Below you will find 9 germanium vacancies in crystals that contain sulfur, each with its maximum shift of a host atom, outward shift of the neighbours and defect formation energy. These numbers were calculated, not measured: the method is PET-OMat-S, and the program is UPET 0.3.1.

| crystal | crystal structure | defect | max. shift of a host atom (Å) | mean outward shift of neighbours (Å) | defect formation energy (eV) |
|---|---|---|---|---|---|
| MgGeSeS | R3m | Ge vacancy, cell of 27 atoms | 0.1 | 0.07 | 0.66 |
| ZnCu2GeS4 | I-42m | Ge vacancy, cell of 31 atoms | 0.2 | −0.08 | 3.10 |
| Zr2SiGeS2 | P-4m2 | Ge vacancy, cell of 23 atoms | 0.1 | −0.04 | 1.90 |
| Ge4SN4O | Cm | Ge vacancy (4-fold site), cell of 29 atoms | 0.4 | 0.09 | 9.32 |
| Ge4SnTe4S | Cm | Ge vacancy (next to 3 Te), cell of 29 atoms | 0.6 | 0.07 | 0.14 |
| FeCu2GeS4 | I-42m | Ge vacancy, cell of 31 atoms | 0.2 | 0.01 | 1.59 |
| Ge7Te4SeS2 | Cm | Ge vacancy (site 6 of 7), cell of 41 atoms | 0.5 | 0.08 | 0.03 |
| GeS2 | I-42d | Ge vacancy, cell of 23 atoms | 1.0 | −0.65 | 3.32 |
| MgGeCS | Pmm2 | Ge vacancy, cell of 31 atoms | 0.4 | 0.43 | 4.83 |

The highest defect formation energy belongs to the Ge vacancy in Ge4SN4O (9.32 eV), and the lowest to the Ge vacancy in Ge7Te4SeS2 (0.03 eV). If you compare the defect formation energy with the outward shift of the neighbours, no clear pattern shows up in this table. The defects are neutral. Their energies assume that atoms are exchanged with the pure elements.